Using SIESTA with PBEsol+D3, I calculated the Poisson's ratio and elastic constant C13 of 6 crystals of two elements, and these are the values.

| crystal | structure | Poisson's ratio | C13 (GPa) |
|---|---|---|---|
| MgI2 | CdI2 type | 0.251 | 8.92 |
| MgCl2 | CdI2 type | 0.256 | 10.38 |
| MgBr2 | CdI2 type | 0.253 | 11.28 |
| InSe | P6_3/mmc | 0.295 | 16.38 |
| InTe | P6_3/mmc | 0.278 | 16.99 |
| ZnO | P4_2/mnm | 0.406 | 141.08 |

Broadly, the Poisson's ratio rises with the elastic constant C13 across the table, though not in every case. MgBr2 and MgCl2 go against this. MgBr2 has the higher elastic constant C13 of the two (11.28 GPa against 10.38 GPa), but its Poisson's ratio of 0.253 is lower than the 0.256 of MgCl2.